## Table of band gap, formation energy and mean nearest-neighbour distance for crystals that contain arsenic

For 9 crystals that contain arsenic, we calculated the band gap, formation energy and mean nearest-neighbour distance with revPBE+D3(BJ) in VASP, and the results are listed in the table. Unlike the other columns, the mean atomic mass needs no calculation, since the formula alone fixes it.

| crystal | mean atomic mass (u) | band gap (eV) | formation energy (eV/atom) | mean nearest-neighbour distance (Å) |
|---|---|---|---|---|
| In3Sb2As (Imm2) | 110 | 0.000 | -0.02 | 2.7036 |
| In2SbAs (R3m) | 107 | 0.000 | -0.03 | 2.6871 |
| Al3Sb2As (Imm2) | 67 | 1.054 | -0.10 | 2.5176 |
| Ga2SbAs (R3m) | 84 | 0.000 | -0.14 | 2.5008 |
| Al2SbAs (R3m) | 63 | 0.609 | -0.14 | 2.4998 |
| GaAs (zinc blende) | 72 | 0.619 | -0.28 | 2.4474 |
| AlInAsP (Pmm2) | 62 | 1.192 | -0.27 | 2.4350 |
| Al4As3P (P-43m) | 45 | 1.341 | -0.39 | 2.3939 |
| AlB5As6 (P-6m2) | 44 | 0.000 | 0.70 | 2.0312 |

In most cases, going to a crystal with a larger band gap brings a lower formation energy. Al3Sb2As and Ga2SbAs run against this: Al3Sb2As has the larger band gap (1.054 eV against 0.000 eV), yet its formation energy is higher (-0.10 eV/atom against -0.14 eV/atom). The mean band gap is 0.839 eV for the 5 crystals that contain aluminium and 0.155 eV for all the others.